The table lists the ionisation energy, electron affinity and minimum direct gap of 9 films with (11-20) faces, as calculated with PBE+D3(BJ) in CP2K. Before these calculations, the structures were relaxed with PBE.

| crystal | crystal structure | film | ionisation energy (eV) | electron affinity (eV) | minimum direct gap (eV) |
|---|---|---|---|---|---|
| GaInAsN(11-20) | R3m | 7.4 Å | 4.58 | 4.4 | 0.5 |
| AlInSbN(11-20) | R3m | 3.9 Å | 5.20 | 3.7 | 1.6 |
| GaInSb2(11-20) | R3m | 4.5 Å | 4.88 | 3.9 | 1.3 |
| Ga2SbAs(11-20) | R3m | 8.5 Å | 4.71 | 3.9 | 0.8 |
| AlSb(11-20) | wurtzite | 6.6 Å | 5.00 | 4.4 | 0.9 |
| ZnCdO2(11-20) | R3m | 3.4 Å | 5.60 | 4.0 | 1.8 |
| Al4GaP5(11-20) | R3m | 5.8 Å | 5.64 | 5.2 | 0.5 |
| BaMgC2O6(11-20) | R-3m | 7.6 Å | 6.35 | 2.6 | 3.8 |
| HgZnTe2(11-20) | R3m | 6.8 Å | 5.09 | 4.0 | 1.0 |

Averaged over the 4 crystals that contain gallium, the minimum direct gap is 0.8 eV. The remaining crystals average 1.8 eV. Crystals with a larger electron affinity mostly have a smaller minimum direct gap. Not all crystals follow this pattern. For ZnCdO2(11-20), the electron affinity is 4.0 eV and thus larger than the 3.9 eV of GaInSb2(11-20), while the minimum direct gap of ZnCdO2(11-20) (1.8 eV) is larger than that of GaInSb2(11-20) (1.3 eV).